The table lists the minimum direct gaps of 11 crystals of space group P3m1, calculated with PBE0@PBE in GPAW. All crystal structures had first been relaxed with PBE, and the calculations start from these. The mean atomic mass in the table is fixed by the formula of each crystal, so no calculation is needed for it.

```
crystal	minimum direct gap (eV)	mean atomic mass (u)
CdZnS2	3.007	60.48
MgCdO2	2.852	42.18
AlGa2N3	4.073	34.74
AlGa2P3	3.296	43.23
MgCdSe2	2.811	73.66
AlGa2As3	1.876	65.20
ZnCd2Se3	2.087	87.85
Cd3Te2Se	1.605	111.90
ZnPbSe2	2.482	107.63
ZnBeO2	4.704	26.60
Si3SnO8	5.748	27.58
```

No crystal in the table has a minimum direct gap above that of Si3SnO8, which is 5.748 eV, and none has one below that of Cd3Te2Se, which is 1.605 eV. Crystals with a higher mean atomic mass tend to have a smaller minimum direct gap, though not without exception. Not every pair follows the tendency. ZnPbSe2 has the higher mean atomic mass (107.63 u, compared with 65.20 u for AlGa2As3), yet its minimum direct gap is larger (2.482 eV, compared with 1.876 eV). Along the series AlGa2N3 4.073 eV, AlGa2P3 3.296 eV, AlGa2As3 1.876 eV, where one element moves down its group, the minimum direct gap falls at each step. The 3 crystals that contain oxygen have a mean minimum direct gap of 4.435 eV. For the others, the mean is 2.655 eV.